## Minimum direct gaps of crystals of space group I4_1/a

The table below lists the minimum direct gaps of 7 crystals of space group I4_1/a, calculated with LDA in GPAW 26.7.0. The structures were not relaxed with the method used for these calculations. They come from an earlier relaxation with PBEsol. The mean atomic mass column needs no calculation, since it is fixed by the formula of each crystal.

```json
[
  {"crystal": "LaNbO4", "minimum direct gap (eV)": 4.21, "mean atomic mass (u)": 49.3},
  {"crystal": "ZrHfO4", "minimum direct gap (eV)": 4.18, "mean atomic mass (u)": 55.6},
  {"crystal": "BaMoO4", "minimum direct gap (eV)": 3.93, "mean atomic mass (u)": 49.5},
  {"crystal": "ZrTiO4", "minimum direct gap (eV)": 3.26, "mean atomic mass (u)": 33.8},
  {"crystal": "WPbO4", "minimum direct gap (eV)": 3.12, "mean atomic mass (u)": 75.8},
  {"crystal": "BaMoS4", "minimum direct gap (eV)": 0.97, "mean atomic mass (u)": 60.3},
  {"crystal": "BaMoSe4", "minimum direct gap (eV)": 0.49, "mean atomic mass (u)": 91.5}
]
```

Where the mean atomic mass is higher, the minimum direct gap is usually smaller. ZrHfO4 goes against the trend when set beside ZrTiO4. Its mean atomic mass is higher, 55.6 u against 33.8 u, while its minimum direct gap is larger, 4.18 eV against 3.26 eV.